For 15 crystals that contain sulfur, the Debye temperature and longitudinal speed of sound were calculated with SevenNet-l3i5, using SevenNet, and the results are collected in the following table. The mean atomic mass is not a result of the calculations. It follows directly from the chemical formula.

```
crystal        structure  elastic Debye temperature (K)  longitudinal speed of sound (km/s)  mean atomic mass (u)
AlInS3          P6_3/mmc                         330.58                               5.600                    48
ScTaS2             P-3m1                         402.96                               5.479                    73
NaLiS       half-Heusler                         321.18                               5.260                    21
Mg4TeSeS2             Cm                         270.78                               4.819                    46
ZrHfS4            P2_1/m                         312.68                               4.702                    66
LiInS2          I4_1/amd                         335.25                               4.676                    46
Al2Cu3S6              R3                         283.66                               4.551                    40
CaIrS2O             Cmcm                         288.31                               4.341                    62
Cd5SeS4             C2/m                         261.86                               4.216                    77
GaInS2            P4/mmm                         257.61                               4.209                    62
HfSnS4                Pc                         255.71                               4.009                    71
Pt2SeS            P4/mmm                         208.32                               3.885                   125
NbCu3SeS3            R3m                         232.78                               3.619                    57
Hf2Sn2SeS7            Cm                         224.56                               3.489                    75
Cs2AlGaS4             C2                         140.67                               2.530                    61
```

On the whole, the crystals with the higher Debye temperature are also those with the higher longitudinal speed of sound. Not every pair follows this pattern. For LiInS2 the Debye temperature is 335.25 K and for NaLiS it is 321.18 K, so LiInS2 has the higher Debye temperature, yet the longitudinal speed of sound of LiInS2, 4.676 km/s, is lower than the 5.260 km/s of NaLiS. ScTaS2 shows the highest Debye temperature in the table (402.96 K), while the lowest belongs to Cs2AlGaS4 (140.67 K). Calculations such as these say nothing about whether each crystal can be made, and some of the crystals exist only on paper.